Below are 9 films that contain molybdenum, each with its work function and surface energy as calculated with PBE in CP2K.

| crystal | crystal structure | film | work function (eV) | surface energy (J/m²) |
|---|---|---|---|---|
| Ni2Mo(001) | Immm | 3.8 Å | 4.972 | 2.6 |
| Co2MoB4(001) | Immm | 12.4 Å | 4.946 | 2.5 |
| W2Mo(010) | Fmmm | 9.0 Å | 4.887 | 3.2 |
| WMo2(010) | Fmmm | 6.7 Å | 4.781 | 3.0 |
| Ta2W2Mo(110) | I4mm | 9.1 Å | 4.775 | 2.9 |
| Ta2WMo3(010) | Amm2 | 6.9 Å | 4.748 | 2.9 |
| W2MoN3(10-10) | P-62m | 8.6 Å | 4.626 | 2.0 |
| Ta2Mo3(010) | Fmmm | 4.6 Å | 4.490 | 2.7 |
| NbMo5(010) | Cmmm | 4.5 Å | 4.141 | 2.6 |

The work function ranges from 4.141 eV for NbMo5(010) up to 4.972 eV for Ni2Mo(001). In this table the work function and the surface energy show no clear relation.